The Fermi velocity and density of states near the Fermi level shown here for 18 crystals of space group Cmmm were obtained by calculation, with PBEsol as the method and FLEUR as the program. Before these calculations, the structures had been relaxed with a different method, r2SCAN. The mean atomic mass in the table is taken from the formula rather than from the calculations.

```
crystal	mean Fermi velocity (×10⁵ m/s)	DOS within 0.2 eV of the Fermi level (states/eV per atom)	mean atomic mass (u)
CuRh	3.5	1.265	83.2
AuRh3	3.1	1.704	126.4
TaMo	6.7	0.694	138.4
In3Ag	11.3	0.401	113.1
Ti2AlCu	3.0	1.051	46.6
Pt3Rh	3.3	1.855	172.0
VMo	5.1	0.891	73.4
Ta2SiGe	7.5	0.414	115.7
TaSi	8.3	0.413	104.5
TiSi	4.3	0.555	38.0
AgMo	5.7	0.668	101.9
W2SiGe	6.6	0.670	117.1
AlMo	6.1	0.572	61.5
AgBi3	7.7	0.553	183.7
NbSi	7.3	0.517	60.5
NbMo	7.5	0.624	94.4
IrW	4.1	0.727	188.0
HfSi	5.0	0.475	103.3
```

The density of states near the Fermi level and the Fermi velocity tend to run against each other. Where the density of states near the Fermi level is higher, the Fermi velocity is mostly lower. One exception is TaMo compared with TiSi. Although the density of states near the Fermi level of TaMo is higher, at 0.694 states/eV per atom against 0.555 states/eV per atom, its Fermi velocity of 6.7 ×10⁵ m/s is higher than the 4.3 ×10⁵ m/s of TiSi. A second exception concerns NbMo and HfSi. NbMo has the higher density of states near the Fermi level, 0.624 states/eV per atom against 0.475 states/eV per atom, yet its Fermi velocity is higher than that of HfSi, 7.5 ×10⁵ m/s against 5.0 ×10⁵ m/s. If we change only one element and move it down its group, the Fermi velocity does not change in one direction: VMo 5.1 ×10⁵ m/s, NbMo 7.5 ×10⁵ m/s, TaMo 6.7 ×10⁵ m/s.